### Computed distance to the site's neighbours, substitution energy and change in volume per atom of gallium-doped crystals that contain germanium

Calculations with SevenNet-0 in SevenNet gave the distance to the site's neighbours, substitution energy and change in volume per atom for 19 gallium-doped crystals that contain germanium, which are tabulated below.

```
crystal,crystal structure,defect,mean distance to neighbours (Å),substitution energy (eV),change in volume (%)
SiGe4C,P3m1,"Ga-doped, cell of 24 atoms",2.427,0.1,-0.04
Si3Ge3N8,Cc,"Ga-doped, cell of 28 atoms",1.892,0.7,1.12
WMoSi2Ge2,Cmmm,"Ga-doped, cell of 36 atoms",2.693,-0.1,-0.01
GeO2,P4_2/mnm,"Ga-doped, cell of 24 atoms",1.980,1.2,1.75
Si7Ge,P-43m,"Ga-doped, cell of 32 atoms",2.426,0.1,0.18
Si3Ge4Sn,R3m,"Ga-doped, cell of 32 atoms",2.463,-0.1,0.44
Ge3N4,I-43d,"Ga-doped, cell of 28 atoms",1.933,0.4,1.02
Si2Ge,P-3m1,"Ga-doped, +1% biaxial strain in the (0001) plane, cell of 24 atoms",2.420,0.2,0.01
Si6GeSn,P-42m,"Ga-doped, cell of 32 atoms",2.431,-0.3,-0.99
Si5Ge3,P3m1,"Ga-doped, cell of 32 atoms",2.428,0.2,0.13
Si3GeO8,Pmmm,"Ga-doped, cell of 48 atoms",1.946,3.8,1.98
Si2GeN4,Pm,"Ga-doped, cell of 28 atoms",1.883,0.6,0.86
Si10GeSn5,P2,"Ga-doped, cell of 32 atoms",2.469,-0.3,-1.27
Si5GeC4,Cm,"Ga-doped, cell of 30 atoms",2.004,0.7,0.84
GeSn3O8,Immm,"Ga-doped, cell of 24 atoms",2.025,1.0,-1.69
SiGe4Sn5,R3m,"Ga-doped, cell of 30 atoms",2.639,-0.1,-1.84
Si9Ge,Imm2,"Ga-doped, cell of 30 atoms",2.428,0.1,0.68
Si2Ge3Sn,P3m1,"Ga-doped, cell of 24 atoms",2.454,-0.4,-2.19
LiTaGeO5,C2/c,"Ga-doped, cell of 32 atoms",1.845,0.9,0.82
```

The data showed a general tendency for the distance to the site's neighbours to be smaller where the substitution energy was higher. The tendency did not hold for Ga-doped WMoSi2Ge2 compared with Ga-doped Si2Ge3Sn: with a higher substitution energy (-0.1 eV against -0.4 eV), Ga-doped WMoSi2Ge2 had a larger distance to the site's neighbours, 2.693 Å against 2.454 Å. Of the crystals listed, Ga-doped Si3GeO8 had the highest substitution energy (3.8 eV) and Ga-doped Si2Ge3Sn the lowest (-0.4 eV). Grouping the crystals showed a mean substitution energy of 1.7 eV for the 4 that contain oxygen, against 0.1 eV for all others. The defects considered carried no charge, and their energies were given relative to the pure elements with which atoms were exchanged.